For 10 crystals that contain boron, the Poisson's ratio, estimated Vickers hardness, bulk modulus and minimum direct gap were calculated with PBEsol in VASP and collected in the table below.

```
crystal    structure  Poisson's ratio  estimated Vickers hardness (GPa)  bulk modulus (GPa)  minimum direct gap (eV)
GaB3SbAs3       Pmm2            0.197                              12.3              107.59                    0.268
AlB3As4         Amm2            0.208                              12.1              110.67                    0.459
AlB2As3        I-4m2            0.220                              11.3              108.88                    0.552
AlGaB2As4      P-42m            0.228                               9.6               95.89                    0.621
AlB2As3         Imm2            0.214                              11.6              108.96                    0.638
Ga3B2P5          R3m            0.228                              10.5              104.91                    0.642
B2SbAs          P3m1            0.167                              15.5              119.48                    1.037
B3PN2          I-4m2            0.147                              38.3              274.86                    1.458
AlGaB2N4          Cm            0.239                              24.8              260.00                    3.904
BN          wurtzite            0.123                              58.8              386.96                    8.200
```

The minimum direct gap ranged from 0.268 eV for GaB3SbAs3 to 8.200 eV for BN. A higher bulk modulus mostly went together with a larger minimum direct gap. Not every crystal followed this tendency. AlB3As4, with a bulk modulus of 110.67 GPa, had a higher bulk modulus than Ga3B2P5 (104.91 GPa), yet its minimum direct gap of 0.459 eV was smaller than the 0.642 eV of Ga3B2P5.